## Crystals of three elements: elastic constant C12, minimum optical phonon frequency, density and maximum zone-centre phonon frequency without LO shift

The elastic constant C12, minimum optical phonon frequency, density and maximum zone-centre phonon frequency without LO shift of 8 crystals of three elements were computed at the PBEsol level with the unnamed plane-wave code. The table below collects the results.

\begin{tabular}{lrrrr}
\hline
crystal & C12 (GPa) & min. optical phonon at Γ (cm⁻¹) & density (g/cm³) & max. phonon at Γ, no LO shift (cm⁻¹) \\
\hline
Pt6SiGe2 (P-62m) & 214.0 & 51.91 & 16.645 & 327.3 \\
NbMoN2 (P-6m2) & 187.2 & 185.59 & 8.768 & 583.0 \\
Ti3MoGe2 (P-3m1) & 176.4 & 110.83 & 7.097 & 306.2 \\
Ti3Al2Mo (P-3m1) & 113.8 & 141.12 & 5.201 & 375.0 \\
Sc2ZrN3 (P-3m1) & 112.6 & 165.57 & 5.443 & 575.2 \\
TiVAs (P4/nmm) & 100.5 & 104.46 & 6.256 & 319.6 \\
Li2HfF6 (P-31m) & 30.1 & 152.94 & 5.142 & 580.1 \\
GaIn6Sb7 (R3) & 29.8 & 43.95 & 5.671 & 197.6 \\
\hline
\end{tabular}

The calculated elastic constant C12 was highest for Pt6SiGe2 (214.0 GPa) and lowest for GaIn6Sb7 (29.8 GPa). As a tendency, the density was higher for crystals with a higher elastic constant C12. One exception was Ti3Al2Mo: its elastic constant C12 was higher than that of TiVAs (113.8 GPa against 100.5 GPa), yet its density was lower (5.201 g/cm³ against 6.256 g/cm³). The 3 crystals that contain molybdenum had a mean elastic constant C12 of 159.1 GPa, the others one of 97.4 GPa.